### Table of maximum atomic spin moments for crystals that contain cobalt

The maximum atomic spin moments of 10 crystals that contain cobalt follow. They were calculated with VASP 6.6.1, using rev-vdW-DF2. Structures: relaxed first with PBEsol, a separate method. Mean atomic mass comes from the chemical formula alone, not from the calculations.

```
crystal,structure,max. spin moment of an atom (μB),mean atomic mass (u)
Co5Si3Ge2,P4/mmm,0.52,52
Ti2Al5Co2Rh5,P4mm,0.33,62
Al5Co2Pt3,Cmmm,0.58,84
Co4B3,C2/c,0.18,38
CdCoSn2O6,R3,2.58,50
MnCoNi2,Pmmm,2.79,58
TiAlCo8W2,P3m1,0.60,76
Co3Ni5,P2/m,1.64,59
CoNi,Fd-3m,1.58,59
ZrCo6NiGe5,P-6m2,0.12,67
```

The maximum atomic spin moment is largest for MnCoNi2, 2.79 μB, and smallest for ZrCo6NiGe5, 0.12 μB. There is no clear link between the maximum atomic spin moment and the mean atomic mass in these data.